For 8 point defects in crystals that contain oxygen I ran PBEsol0 calculations in VASP. The table shows the resulting maximum atomic spin moment and maximum gap near the Fermi level. Before these calculations, the geometries had already been relaxed with PBE.

```
crystal    crystal structure                                     defect  max. spin moment of an atom (μB)  max. gap near the Fermi level (eV)
HfSi2SnO8              I-4m2                                      25% B                              0.22                               2.662
ScGaCu2O4              P-3m1               Cu vacancy, cell of 31 atoms                              0.24                               1.783
Na2PtO3                 Fddd                 Ga-doped, cell of 24 atoms                              0.27                               2.571
ZrTiPb2O6               Pmm2                                    8.33% P                              0.31                               1.132
TiSiO4                    C2                  P-doped, cell of 36 atoms                              0.38                               3.412
W3MoO12                   P4  W vacancy (site 3 of 3), cell of 31 atoms                              0.41                               1.094
MgZnO2                  P3m1                  N-doped, cell of 32 atoms                              0.57                               2.045
LiScBi2O7                 C2                                    14.3% N                              0.83                               2.510
```

In this set, the maximum gap near the Fermi level and the maximum atomic spin moment don't seem to be connected in any obvious way.